### Density and maximum atomic spin moment of selected crystals of space group I4/mmm

The table lists the density and maximum atomic spin moment of 15 crystals of space group I4/mmm, calculated at the PBE level with VASP.

| crystal | density (g/cm³) | max. spin moment of an atom (μB) |
|---|---|---|
| Mg7V | 2.136 | 2.5 |
| K2CoF4 | 3.145 | 2.6 |
| RbK2Mn2F7 | 3.369 | 4.6 |
| CsMn2P2 | 4.694 | 1.9 |
| SrCr2As2 | 5.615 | 2.5 |
| SrCo2As2 | 6.425 | 0.5 |
| EuCo2Si2 | 7.038 | 6.4 |
| PrRu2Si2 | 7.681 | 1.9 |
| Ba2Tl2CuO6 | 7.719 | 0.1 |
| LaMnBiAs | 8.044 | 3.2 |
| Dy2TeO2 | 8.122 | 4.7 |
| GdCo2Ge2 | 8.667 | 6.8 |
| FeCo2Ni2 | 8.737 | 2.6 |
| MnFe3Pd4 | 9.548 | 3.6 |
| Co3Cu2Pt2 | 12.963 | 1.8 |

Among the crystals considered, Co3Cu2Pt2 has the highest density (12.963 g/cm³), while Mg7V has the lowest (2.136 g/cm³). A comparison of the density with the maximum atomic spin moment yields no discernible pattern across this set. Although GdCo2Ge2 and FeCo2Ni2 have nearly the same density (8.667 g/cm³ and 8.737 g/cm³), their maximum atomic spin moment differs clearly, at 6.8 μB and 2.6 μB.